## Computed gap between filled and empty levels and maximum atomic spin moment across point defects in crystals that contain germanium

The table lists the gap between filled and empty levels and maximum atomic spin moment of 11 point defects in crystals that contain germanium, calculated with RPBE in SIESTA. These calculations start from structures relaxed with another method, PBE.

| crystal | crystal structure | defect | gap between filled and empty levels (eV) | max. spin moment of an atom (μB) |
|---|---|---|---|---|
| Si5GeN8 | I-4 | N interstitial, cell of 29 atoms | 0.63 | 0.352 |
| Ge2Se3S | C2 | P-doped, +2% biaxial strain in the (100) plane, cell of 36 atoms | 0.60 | 0.767 |
| Si3Ge3N8 | R3 | N vacancy (next to 1 Ge and 2 Si), cell of 27 atoms | 0.42 | 0.427 |
| SiGeN2O | Cm | 16.7% Bi | 0.30 | 0.290 |
| HfTi2GeO8 | P2/m | O vacancy (next to 1 Hf and 2 Ti), cell of 23 atoms | 0.26 | 0.386 |
| Ga4GeS8 | C2/m | As-doped, cell of 39 atoms | 0.23 | 0.542 |
| GeO2 | C2/m | V-doped, cell of 36 atoms | 0.02 | 0.928 |
| Ge3N4 | I-43d | F interstitial, cell of 29 atoms | 0.00 | 0.122 |
| HfSiGe2O8 | P2 | Ge vacancy (site 1 of 2), cell of 23 atoms | 0.00 | 0.625 |
| Si2GeN4 | Pm | Si vacancy (site 1 of 4), cell of 27 atoms | 0.00 | 0.782 |
| SiGeO4 | P2_12_12 | Ge vacancy, cell of 23 atoms | 0.00 | 0.537 |

Sorting by gap between filled and empty levels gives no clear order in maximum atomic spin moment.